The table lists the Fermi velocity and density of states near the Fermi level of 16 crystals of space group R-3m, calculated with r2SCAN in VASP 6.6.1. All structures were relaxed with PBEsol before these calculations. Mean atomic masses are given for reference and follow from the formulae.

| crystal | mean Fermi velocity (×10⁵ m/s) | DOS within 0.2 eV of the Fermi level (states/eV per atom) | mean atomic mass (u) |
|---|---|---|---|
| Co2RhIr | 3.9 | 1.086 | 103 |
| Ti2CN | 6.4 | 0.308 | 30 |
| TiTaSi2 | 4.4 | 0.553 | 71 |
| V2SiC | 2.9 | 0.911 | 35 |
| Zn3Au | 10.6 | 0.257 | 98 |
| Ga2PN | 9.2 | 0.247 | 46 |
| Zr2SeN | 5.2 | 0.395 | 69 |
| Hg2TeSe | 6.4 | 0.540 | 152 |
| Li | 8.4 | 0.454 | 7 |
| In2TeS | 7.3 | 0.474 | 97 |
| Ca2P | 3.5 | 0.505 | 37 |
| AlCo | 3.3 | 0.779 | 43 |
| CuIr | 3.8 | 1.114 | 128 |
| Ag2Bi | 11.6 | 0.278 | 142 |
| ZnHgSe2 | 4.9 | 0.341 | 106 |
| Ti2SiC | 4.4 | 0.433 | 34 |

Ag2Bi has the highest Fermi velocity (11.6 ×10⁵ m/s), while V2SiC has the lowest Fermi velocity (2.9 ×10⁵ m/s). The Fermi velocity and the density of states near the Fermi level broadly run in opposite directions: crystals with a higher Fermi velocity generally have a lower density of states near the Fermi level. Hg2TeSe and Ti2SiC run against this: Hg2TeSe has the higher Fermi velocity (6.4 ×10⁵ m/s against 4.4 ×10⁵ m/s), yet its density of states near the Fermi level is higher, 0.540 states/eV per atom against 0.433 states/eV per atom. Splitting the table, the 3 crystals that contain silicon give a mean Fermi velocity of 3.9 ×10⁵ m/s, and the rest give 6.5 ×10⁵ m/s.